We calculated the formation energy, minimum optical phonon frequency and mean nearest-neighbour distance of 12 crystals of space group P3m1 with PET-OMat-S in UPET, and the results are listed below. The mean atomic mass is not a result of the calculations. It follows directly from the formula.

| crystal | formation energy (eV/atom) | mean atomic mass (u) | min. optical phonon at Γ (cm⁻¹) | mean nearest-neighbour distance (Å) |
|---|---|---|---|---|
| InAuPdSb | -0.32 | 135.0 | 63.91 | 2.7840 |
| MnCuPt | -0.05 | 104.5 | 73.82 | 2.6111 |
| V3Pd3Pt2Ge2 | -0.04 | 100.8 | 41.63 | 2.5147 |
| ZnPbSeS | -0.52 | 95.9 | 27.61 | 2.5417 |
| Be2CdHgSe4 | -0.48 | 80.9 | 28.01 | 2.3559 |
| Sr3SiSe | -0.76 | 74.0 | 40.99 | 3.1203 |
| Cu2SeS | -0.17 | 59.5 | -37.93 | 2.2957 |
| Al2Cu3Ag | -0.03 | 58.7 | 34.21 | 2.6015 |
| ZrSi2SnC2 | 0.28 | 48.4 | 41.69 | 2.0534 |
| Ti5TaC4 | -0.69 | 46.8 | -51.17 | 2.1089 |
| Ni2NCl | 0.04 | 41.7 | -59.99 | 1.9229 |
| Al6SbN5 | -1.12 | 29.5 | 23.65 | 1.9793 |

The minimum optical phonon frequency and the mean atomic mass mostly go up together in this table: a higher minimum optical phonon frequency usually comes with a higher mean atomic mass. ZrSi2SnC2 goes against this: its minimum optical phonon frequency is higher than that of ZnPbSeS (41.69 cm⁻¹ against 27.61 cm⁻¹), yet its mean atomic mass is lower (48.4 u against 95.9 u). V3Pd3Pt2Ge2 and ZrSi2SnC2 are almost twins in minimum optical phonon frequency (41.63 cm⁻¹ and 41.69 cm⁻¹) but not in mean atomic mass, where they reach 100.8 u and 48.4 u.

Negative values in the phonon table are how imaginary frequencies are written here. When one appears, the structure is not stable in the form shown.